For 10 crystals of space group P-6m2 we calculated the density and volume per atom with PBE in VASP, and the table collects those values. Keep in mind that the mean atomic mass comes from the formula, not from the calculations.

```
crystal	density (g/cm³)	volume per atom (Å³)	mean atomic mass (u)
TiWN2	10.73	10.05	65
Lu2ScN3	7.67	15.76	73
WSi2C3	6.98	10.94	46
SiSn2	6.21	23.66	89
ZnAg2S2	5.95	19.27	69
Be3Cd2O3	4.51	13.79	37
Ca2PbB	4.32	28.63	75
CaGaAs	4.30	23.76	62
Ge4S	4.21	25.48	65
Mg8H	1.74	20.72	22
```

Now compare density with volume per atom: crystals with a higher density mostly have a smaller volume per atom. Not every crystal fits, though. Ca2PbB has a density of 4.32 g/cm³ against 1.74 g/cm³ for Mg8H, but its volume per atom, at 28.63 Å³, is larger than the 20.72 Å³ of Mg8H. Here the heavier atoms win. Ca2PbB has a mean atomic mass of 75 u against 22 u for Mg8H, and that is why it ends up denser despite its larger volume per atom. Among these crystals, TiWN2 has the highest density, 10.73 g/cm³, while Mg8H has the lowest, 1.74 g/cm³.